For 8 crystals of four elements we calculated the elastic constant C11, volume per atom and elastic constant C33 with r2SCAN+D3(BJ) in the unnamed plane-wave code, and the table collects the results.

```
crystal	structure	C11 (GPa)	volume per atom (Å³)	C33 (GPa)
Sr3LiSbO6	R-3c	191.5	13.889	192
Sr3LiNbO6	R-3c	193.7	13.901	188
SrZrTeO2	P4/mmm	242.9	21.060	140
InSbTeSe2	R3m	80.3	27.885	38
LuBiS2O	P4/nmm	165.6	20.706	95
ScSbTeSe2	R3m	91.7	27.120	56
ScGaIn2O6	R3	329.5	11.570	263
Mg2TiSiO6	R3	400.9	9.358	318
```

Of all the crystals here, Mg2TiSiO6 has the highest elastic constant C33, at 318 GPa, and InSbTeSe2 has the lowest, at 38 GPa. The elastic constant C33 and the volume per atom mostly pull in opposite directions here. Where the elastic constant C33 is higher, the volume per atom is usually smaller. SrZrTeO2 and LuBiS2O go against the trend. SrZrTeO2 has the higher elastic constant C33 of the two (140 GPa versus 95 GPa), but its volume per atom of 21.060 Å³ is larger than the 20.706 Å³ we get for LuBiS2O.